**Table of calculated band gap, surface energy and mean nearest-neighbour distance: films with (001) faces**

Calculations with r2SCAN in VASP were carried out for 13 films with (001) faces. The resulting band gap, surface energy and mean nearest-neighbour distance are summarized in the table.

```
crystal	crystal structure	film	band gap (eV)	surface energy (J/m²)	mean nearest-neighbour distance (Å)
BaBr2(001)	Pnma	4.9 Å	5.64	0.1	3.21
BiPO4(001)	Cmcm	14.4 Å	4.40	0.4	1.67
NaIO4(001)	I4_1/a	8.8 Å	2.94	0.3	1.89
BaO(001)	rock salt	13.7 Å	2.51	0.4	2.66
InI(001)	Cmcm	11.7 Å	2.06	0.2	3.19
AgCl(001)	rock salt	8.2 Å	1.63	0.2	2.74
PbSe(001)	rock salt	12.4 Å	1.38	0.2	2.86
NiSbS(001)	P2_13	5.9 Å	0.00	0.5	2.34
HfPdSi(001)	Pnma	15.0 Å	0.00	2.5	2.56
TiNbSi4(001)	C2/m	14.3 Å	0.00	1.6	2.48
LaC2(001)	I4/mmm	6.5 Å	0.00	0.9	1.69
Ta2NbSi6(001)	C222	6.6 Å	0.00	2.5	2.60
IrSi(001)	P2_13	9.5 Å	0.00	1.4	2.42
```

In most cases, the surface energy is lower where the band gap is larger. One deviation is seen for BiPO4(001) compared with AgCl(001): the band gap is larger for BiPO4(001) (4.40 eV) than for AgCl(001) (1.63 eV), whereas the surface energy of BiPO4(001) (0.4 J/m²) is higher than that of AgCl(001) (0.2 J/m²).